Below we give the density and mean nearest-neighbour distance for 21 crystals that contain cobalt, as calculated with GFN1-xTB in tblite 0.8.0. The mean atomic mass column reflects the composition only and is not a result of the calculations.

| crystal | structure | density (g/cm³) | mean atomic mass (u) | mean nearest-neighbour distance (Å) |
|---|---|---|---|---|
| CoRu7 | P4/mmm | 11.8 | 95.8 | 2.66 |
| CoRu7 | Amm2 | 11.7 | 95.8 | 2.63 |
| Co3Si | P6_3/mmc | 8.1 | 51.2 | 2.44 |
| Co3PdSi4 | R3 | 6.7 | 49.4 | 2.41 |
| Co3PtSi4 | R3 | 8.0 | 60.5 | 2.40 |
| CoMo2S4 | C2/m | 5.6 | 54.2 | 2.38 |
| Co4Si3Ge | R3 | 7.0 | 49.1 | 2.38 |
| Co4Si3Ge | P2_1 | 7.0 | 49.1 | 2.38 |
| Co8Si7Ge | R3 | 6.7 | 46.3 | 2.38 |
| Co3NiSi4 | R3 | 6.2 | 43.5 | 2.37 |
| CoSi2 | fluorite | 4.7 | 38.4 | 2.37 |
| Co6NiPtSi8 | R3 | 7.1 | 52.0 | 2.37 |
| ZnCo3Si5 | P3m1 | 5.0 | 42.5 | 2.37 |
| Co2Ni2Si7Sn | Fmm2 | 5.3 | 45.9 | 2.37 |
| Co3NiSi4 | P2_1 | 6.1 | 43.5 | 2.37 |
| Co3PdSi4 | Pm | 6.2 | 49.4 | 2.36 |
| Co3PtSi4 | Pm | 7.5 | 60.5 | 2.36 |
| CoSi | rock salt | 5.5 | 43.5 | 2.35 |
| Co2Ni2Si3Ge | Pm | 6.3 | 49.0 | 2.34 |
| Co2Ni2Si3Ge | P1 | 6.3 | 49.0 | 2.34 |
| Co2Si | P6_3/mmc | 7.4 | 48.7 | 2.33 |

The density ranges from 4.7 g/cm³ for CoSi2 to 11.8 g/cm³ for CoRu7 (P4/mmm). The density and the mean atomic mass follow a common trend: where the density is higher, the mean atomic mass is usually higher too. One exception is Co2Si: its density is higher than that of CoMo2S4 (7.4 g/cm³ against 5.6 g/cm³), yet its mean atomic mass is lower (48.7 u against 54.2 u). Although the atoms of CoMo2S4 are heavier, CoMo2S4 is the less dense of the two because they take up more room: its volume per atom is 16.0 Å³, against 10.9 Å³ for Co2Si. Density is the mean atomic mass divided by the volume per atom. The density grows steadily through Co3NiSi4 (R3) 6.2 g/cm³, Co3PdSi4 (R3) 6.7 g/cm³, Co3PtSi4 (R3) 8.0 g/cm³, where a single element descends its group.